Here you'll find 12 crystals that contain silicon. For each, the formation energy and mean nearest-neighbour distance were calculated with PBE in SIESTA.

\begin{tabular}{lrrr}
\hline
crystal & structure & formation energy (eV/atom) & mean nearest-neighbour distance (Å) \\
\hline
NaAlSi & P4/nmm & -0.11 & 2.7674 \\
Pt5IrSiGe2 & Pm & -0.35 & 2.4780 \\
Y3SiGeF & P-4m2 & -1.27 & 2.6281 \\
Ti4Ni2PdPtSi4 & Pm & -0.89 & 2.4392 \\
CoPdRu2Si8 & P2/m & -0.30 & 2.3777 \\
Zr3Si2 & P4/mbm & -0.91 & 2.6588 \\
Si5Ge & Imm2 & 0.01 & 2.3881 \\
Si3Ge8Sn3 & Cm & 0.07 & 2.5131 \\
TiSiGe & F222 & -0.45 & 2.6068 \\
CoNi2PtSi8 & Cm & -0.38 & 2.3500 \\
Cd2SiGeO6 & R-3 & -1.58 & 1.9323 \\
NiPt3Si4 & Cmc2\_1 & -0.60 & 2.3933 \\
\hline
\end{tabular}

NaAlSi comes out on top for mean nearest-neighbour distance with 2.7674 Å, while Cd2SiGeO6 sits at the bottom with 1.9323 Å. Sorting by mean nearest-neighbour distance doesn't bring the formation energy into any clear order here.